## Table of net spin moments per atom for crystals that contain tin

The following table gives the net spin moments per atom of 11 crystals that contain tin. The values are results of HSE06 calculations carried out in VASP. No relaxation was performed at this stage. The structures had already been relaxed with r2SCAN. Only the mean atomic mass is not a computed value. It is given by the formula of each crystal.

| crystal | structure | mean atomic mass (u) | net moment per atom (μB) |
|---|---|---|---|
| CoSnF6 | Fm-3m | 36 | 0.38 |
| NbV2SnO8 | Immm | 37 | 0.25 |
| VSnO4 | Cmmm | 39 | 0.17 |
| Sr2CrSnO6 | Fm-3m | 44 | 0.20 |
| MnSnO3 | R-3 | 44 | 0.00 |
| NiSnO3 | R3c | 45 | 0.00 |
| Sr2RuSnO6 | I4/m | 49 | 0.20 |
| Sr2RuSnO6 | P4/mmm | 49 | 0.20 |
| SrMnSn | P4/nmm | 87 | 0.00 |
| MnPd2Sn | Heusler | 97 | 1.14 |
| MnAu2Sn | Heusler | 142 | 1.10 |

Between mean atomic mass and net spin moment per atom the table reveals no consistent trend. Averaged over the 7 crystals that contain oxygen, the net spin moment per atom is 0.15 μB, against 0.66 μB for the others.